## Computed values for crystals of four elements: transverse speed of sound, elastic constant C44, maximum zone-centre phonon frequency without LO shift and elastic constant C33

The following data cover 8 crystals of four elements. Their transverse speed of sound, elastic constant C44, maximum zone-centre phonon frequency without LO shift and elastic constant C33 were calculated with MACE-MPA-0, using MACE 0.3.16.

```
crystal,transverse speed of sound (km/s),C44 (GPa),"max. phonon at Γ, no LO shift (cm⁻¹)",C33 (GPa)
ZnIn2SiO6 (P-6m2),2.34,46.16,983,60.58
Ba2SrHf3O9 (P4/mmm),3.51,87.39,785,310.01
Zr2HfNbO8 (R-3m),3.47,154.78,591,311.06
TaVBe2Ga2 (P-6m2),3.46,141.74,558,199.59
Co2NiRuSi4 (R-3m),2.21,27.95,334,286.88
Ti2NiPtGe2 (R3m),2.62,54.03,252,241.08
Zr2AuRhSn2 (R3m),2.33,44.82,189,193.93
InCu2Au2Bi (I4mm),1.26,18.50,166,104.37
```

At 983 cm⁻¹, the maximum zone-centre phonon frequency without LO shift of ZnIn2SiO6 is the highest in the table. The maximum zone-centre phonon frequency without LO shift of InCu2Au2Bi, at 166 cm⁻¹, is the lowest. Crystals with a higher transverse speed of sound tend to have a higher maximum zone-centre phonon frequency without LO shift as well. One departure from the tendency involves Zr2HfNbO8 and ZnIn2SiO6. Although Zr2HfNbO8 has the higher transverse speed of sound of the two, at 3.47 km/s against 2.34 km/s, its maximum zone-centre phonon frequency without LO shift of 591 cm⁻¹ is lower than the 983 cm⁻¹ of ZnIn2SiO6. The mean maximum zone-centre phonon frequency without LO shift is 786 cm⁻¹ for the 3 crystals that contain oxygen and 300 cm⁻¹ for the remainder.